In the table, 9 point defects in crystals that contain nitrogen are given with their maximum atomic spin moment and outward shift of the neighbours, which were obtained from r2SCAN+rVV10 calculations in the unnamed code.

| crystal | crystal structure | defect | max. spin moment of an atom (μB) | mean outward shift of neighbours (Å) |
|---|---|---|---|---|
| ScAl3Ga2N6 | Cm | N vacancy (site 3 of 6), cell of 35 atoms | 0.136 | −0.02 |
| Mg3BN3 | P4/mmm | B vacancy, cell of 55 atoms | 0.415 | 0.28 |
| Sc3Al3GaIn4BN12 | P3 | In vacancy (site 3 of 4), cell of 23 atoms | 0.656 | 0.01 |
| Si3N4 | P6_3/m | Si vacancy, cell of 41 atoms | 0.681 | 0.11 |
| Al2GaInN4 | P-42m | In vacancy, cell of 31 atoms | 0.511 | 0.03 |
| ScAlN2 | P4/mmm | Sc vacancy, cell of 63 atoms | 0.487 | 0.04 |
| BN | R3m | B vacancy, cell of 49 atoms | 0.437 | 0.07 |
| Ge2SiN4 | R3m | Ge vacancy (6-fold site), cell of 27 atoms | 0.534 | 0.12 |
| Sc3Ga2InN6 | Cm | Sc vacancy (site 2 of 3), cell of 23 atoms | 0.504 | 0.12 |

Of all crystals in the table, the N vacancy in ScAl3Ga2N6 has the smallest maximum atomic spin moment (0.136 μB) and the Si vacancy in Si3N4 the largest (0.681 μB). When the outward shift of the neighbours and the maximum atomic spin moment are compared across the table, no consistent relation is found.